Table of band gap, formation energy and lattice parameter a for crystals of space group I-4m2 that contain tellurium

Below are the band gap, formation energy and lattice parameter a for 8 crystals of space group I-4m2 that contain tellurium. All values come from WC calculations that I ran in SIESTA.

| crystal | band gap (eV) | formation energy (eV/atom) | a (Å) |
|---|---|---|---|
| Zn3TeS2 | 1.167 | -0.590 | 4.00 |
| Cd3TeS2 | 0.583 | -0.511 | 4.30 |
| Hg3TeS2 | 0.000 | -0.234 | 4.36 |
| GeSb2Te2Se2 | 0.000 | -0.046 | 5.86 |
| GeBi2Te2Se2 | 0.000 | -0.093 | 5.98 |
| GaGeBiTe4 | 0.000 | -0.026 | 6.04 |
| GeSb2Te4 | 0.000 | 0.015 | 6.05 |
| GeBiSbTe4 | 0.000 | -0.014 | 6.13 |

I find the largest lattice parameter a for GeBiSbTe4, 6.13 Å, and the smallest lattice parameter a for Zn3TeS2, 4.00 Å. Sorting the table by formation energy puts most crystals in a similar order by lattice parameter a, so a higher formation energy usually means a larger lattice parameter a. Not every crystal fits. Compared with GeBi2Te2Se2, GeSb2Te2Se2 has a higher formation energy (-0.046 eV/atom versus -0.093 eV/atom) but a smaller lattice parameter a (5.86 Å versus 5.98 Å).